### Table: density and volume per atom, crystals of space group Fm-3m that contain bromine

Calculated density and volume per atom for 7 crystals of space group Fm-3m that contain bromine (PET-MAD-S 1.6+D3(BJ), UPET 0.3.1). Unlike the other columns, the mean atomic mass follows from the formula alone.

| crystal | density (g/cm³) | volume per atom (Å³) | mean atomic mass (u) |
|---|---|---|---|
| Cs2InAgBr6 | 4.87 | 33.033 | 96.8 |
| Cs2PdBr6 | 4.77 | 32.958 | 94.6 |
| Cs2AgSbBr6 | 4.69 | 34.549 | 97.5 |
| Cs2SnBr6 | 4.56 | 34.970 | 96.0 |
| Cs2TeBr6 | 4.48 | 35.984 | 97.0 |
| Rb2TeBr6 | 4.18 | 34.300 | 86.4 |
| Na2TeBr6 | 3.78 | 31.907 | 72.6 |

Most crystals with a higher mean atomic mass have a larger volume per atom too, but the trend is not strict. Cs2InAgBr6 goes against this: its mean atomic mass is higher than that of Cs2SnBr6 (96.8 u against 96.0 u), yet its volume per atom of 33.033 Å³ is smaller than the 34.970 Å³ of Cs2SnBr6.